**Computed Fermi velocity and density of states near the Fermi level of selected crystals that contain nickel**

Using r2SCAN in VASP, I worked out the Fermi velocity and density of states near the Fermi level for 16 crystals that contain nickel, and these calculated values make up the table below. The crystal structures had already been relaxed with PBE before these calculations were done. It should be said that the mean atomic mass is taken from the formula and is not an output of the calculations.

| crystal | mean atomic mass (u) | mean Fermi velocity (×10⁵ m/s) | DOS within 0.2 eV of the Fermi level (states/eV per atom) |
|---|---|---|---|
| NiPtRu2 (Cmmm) | 114.0 | 3.67 | 1.46 |
| NiRhRu2 (P3m1) | 90.9 | 3.42 | 1.18 |
| Ni3Cu (Pmmm) | 59.9 | 2.48 | 1.07 |
| Ni2CuRu (P-6m2) | 70.5 | 3.37 | 1.02 |
| VNi2 (Immm) | 56.1 | 3.48 | 0.86 |
| Fe2NiPt (P2/m) | 91.4 | 3.37 | 0.86 |
| Co2NiPt (Cmmm) | 92.9 | 4.04 | 0.76 |
| Ni3Sb (Fm-3m) | 74.5 | 5.29 | 0.65 |
| NiBi (NiAs type) | 133.8 | 6.07 | 0.63 |
| MnFe2Ni (Pmmm) | 56.3 | 3.74 | 0.60 |
| FeNiN (P4/mmm) | 42.8 | 3.09 | 0.59 |
| CoNiSi2 (P4/mmm) | 43.4 | 4.22 | 0.52 |
| TiCdNiCu (P4mm) | 70.6 | 4.54 | 0.43 |
| NiAuSb2 (P-3m1) | 124.8 | 7.09 | 0.41 |
| NiPdGe2 (Pmm2) | 77.6 | 6.55 | 0.29 |
| Al2Ni (Immm) | 37.6 | 7.75 | 0.26 |

On the whole, crystals with a higher Fermi velocity have a lower density of states near the Fermi level, although the pattern is not perfect. NiPtRu2 and FeNiN are a case where the tendency fails, since NiPtRu2 has the higher Fermi velocity (3.67 ×10⁵ m/s compared with 3.09 ×10⁵ m/s) but a density of states near the Fermi level that is higher (1.46 states/eV per atom compared with 0.59 states/eV per atom).